Results for crystals of space group Cm that contain tellurium: effective hole mass, volume per atom and minimum direct gap

This table gives the effective hole mass, volume per atom and minimum direct gap of 9 crystals of space group Cm that contain tellurium. The values are results of calculations with r2SCAN in VASP.

| crystal | hole mass (mₑ) | volume per atom (Å³) | minimum direct gap (eV) |
|---|---|---|---|
| MgZnCd2Te4 | 0.3 | 33.13 | 1.62 |
| ZnCd6Te6Se | 0.2 | 33.28 | 1.11 |
| Cd5Te3Se2 | 0.2 | 32.58 | 0.96 |
| Ge5Te3SeS | 0.3 | 25.82 | 0.85 |
| Zn2Cd3HgTe6 | 0.2 | 32.98 | 0.82 |
| Ge2Bi2Te3S2 | 0.5 | 31.80 | 0.81 |
| Pb7Te3Se3S | 0.2 | 31.51 | 0.80 |
| Ge4Sn4Te7Se | 0.1 | 30.28 | 0.50 |
| Ge4Sn3Te6Se | 0.3 | 29.51 | 0.45 |

- A trend is visible. Crystals with a larger volume per atom mostly show a larger minimum direct gap.
- Compare Pb7Te3Se3S and Ge5Te3SeS. The volume per atom of Pb7Te3Se3S is larger, at 31.51 Å³ against 25.82 Å³. Yet its minimum direct gap is smaller: 0.80 eV against 0.85 eV.
- The minimum direct gap spans a range from 0.45 eV for Ge4Sn3Te6Se to 1.62 eV for MgZnCd2Te4.

These calculations cannot tell us whether every crystal listed can be made. Some are known only on paper.